This table lists the formation energy, density and volume per atom of 10 crystals of space group P-6m2, as calculated with rev-vdW-DF2 in VASP.

\begin{tabular}{lrrr}
\hline
crystal & formation energy (eV/atom) & density (g/cm³) & volume per atom (Å³) \\
\hline
Mg2NCl & -0.581 & 2.2 & 18.43 \\
Ge3SnCl8 & -0.834 & 3.0 & 28.52 \\
VCrN2Cl2 & -0.445 & 3.6 & 15.63 \\
B3SbN4 & 1.066 & 3.9 & 11.32 \\
B2SbN3 & 1.271 & 4.9 & 10.40 \\
SiSnN2 & 0.509 & 5.0 & 14.55 \\
In4Se3S & -0.506 & 5.2 & 29.22 \\
TaFeS4 & -0.796 & 5.7 & 17.71 \\
VReS4 & -0.744 & 6.0 & 16.88 \\
NbRuSe4 & -0.508 & 6.8 & 20.90 \\
\hline
\end{tabular}

Formation energy ranges from -0.834 eV/atom for Ge3SnCl8 to 1.271 eV/atom for B2SbN3. Crystals with a higher formation energy mostly have a smaller volume per atom. Not every pair follows this. For In4Se3S, the formation energy is higher than for TaFeS4 (-0.506 eV/atom against -0.796 eV/atom), but the volume per atom is larger (29.22 Å³ against 17.71 Å³). A further exception is NbRuSe4: its formation energy of -0.508 eV/atom is higher than the -0.744 eV/atom of VReS4, yet its volume per atom, 20.90 Å³, is larger than that of VReS4 (16.88 Å³). A mean formation energy of 0.364 eV/atom is found for the 5 crystals that contain nitrogen, against -0.678 eV/atom for the others. For In4Se3S, formation energy is -0.506 eV/atom and volume per atom is 29.22 Å³. For NbRuSe4, formation energy is nearly the same at -0.508 eV/atom, while volume per atom is clearly different at 20.90 Å³.